### Computed maximum gap near the Fermi level and distance to the site's neighbours for point defects in crystals that contain mercury

We report the calculated maximum gap near the Fermi level and distance to the site's neighbours of 10 point defects in crystals that contain mercury. All values come from PBE runs in Quantum ESPRESSO 7.5.

```
crystal    crystal structure                      defect  max. gap near the Fermi level (eV)  mean distance to neighbours (Å)
Na2HgO2               I4/mmm  Cd-doped, cell of 25 atoms                                 1.2                             2.36
MgHgSe2                  R3m                    7.14% As                                 0.2                             2.58
CuAgHgI4                P222  Ga-doped, cell of 28 atoms                                 0.9                             2.85
Hg3SeSBr2                 C2                    8.33% Al                                 1.4                             2.32
Al2HgS4               spinel                    6.25% Co                                 1.3                             2.32
Zn2HgS3               P6_3mc  In-doped, cell of 36 atoms                                 0.3                             2.52
ZnHg2Te3                  C2  In-doped, cell of 24 atoms                                 0.2                             2.90
Hg6Si2O7                   –             16.7% Zn, sheet                                 2.0                             1.88
CsHgF3      cubic perovskite  Ca-doped, cell of 35 atoms                                 1.1                             2.27
Be3HgS4                   Cm                    16.7% Ga                                 1.1                             2.45
```

The distance to the site's neighbours spans from 1.88 Å for Hg6Si2O7 with 16.7% Zn to 2.90 Å for In-doped ZnHg2Te3. In most cases, the maximum gap near the Fermi level is smaller where the distance to the site's neighbours is larger. Compared with Ca-doped CsHgF3, Cd-doped Na2HgO2 has a larger distance to the site's neighbours, 2.36 Å against 2.27 Å, and nevertheless a larger maximum gap near the Fermi level, 1.2 eV against 1.1 eV.